### Computed maximum atomic spin moment, change in volume per atom and density of states near the Fermi level of selected point defects in crystals that contain oxygen

The table below gives the maximum atomic spin moment, change in volume per atom and density of states near the Fermi level of 9 point defects in crystals that contain oxygen, calculated with PBEsol in the unnamed code.

| crystal | crystal structure | defect | max. spin moment of an atom (μB) | change in volume (%) | DOS within 0.4 eV of the Fermi level (states/eV per atom) |
|---|---|---|---|---|---|
| GdO | zinc blende | Zr-doped, cell of 32 atoms | 6.82 | −1.184 | 1.357 |
| CoPdO2 | R-3m | 25% Fe | 2.95 | −0.866 | 0.441 |
| NbVO4 | I4_1md | 16.7% W | 1.35 | −0.196 | 0.427 |
| TiV3O8 | Cmmm | P-doped, cell of 24 atoms | 0.91 | 12.134 | 0.380 |
| CaIrO3 | Cmcm | Ta-doped, cell of 30 atoms | 0.35 | 0.934 | 0.373 |
| Al2NiO4 | spinel | Mg-doped, cell of 28 atoms | 1.62 | 0.889 | 0.365 |
| LuCu2O4 | I4_1/a | Cd-doped, cell of 28 atoms | 0.34 | 2.785 | 0.344 |
| BaFeO3 | P6_3/mmc | S-doped, cell of 30 atoms | 3.44 | 4.010 | 0.276 |
| HfTi2VO8 | Cmm2 | Bi-doped, cell of 24 atoms | 0.42 | 10.352 | 0.189 |

Crystals with a higher density of states near the Fermi level tend to have a smaller change in volume per atom. For P-doped TiV3O8 and Cd-doped LuCu2O4, the relation is reversed. The density of states near the Fermi level of P-doped TiV3O8 is higher (0.380 states/eV per atom against 0.344 states/eV per atom), but its change in volume per atom is larger (12.134 % against 2.785 %). The density of states near the Fermi level ranges from 0.189 states/eV per atom for Bi-doped HfTi2VO8 to 1.357 states/eV per atom for Zr-doped GdO. Compare P-doped TiV3O8 (density of states near the Fermi level 0.380 states/eV per atom, change in volume per atom 12.134 %) with Ta-doped CaIrO3 (density of states near the Fermi level 0.373 states/eV per atom, change in volume per atom 0.934 %): the first property is nearly equal, the second is not.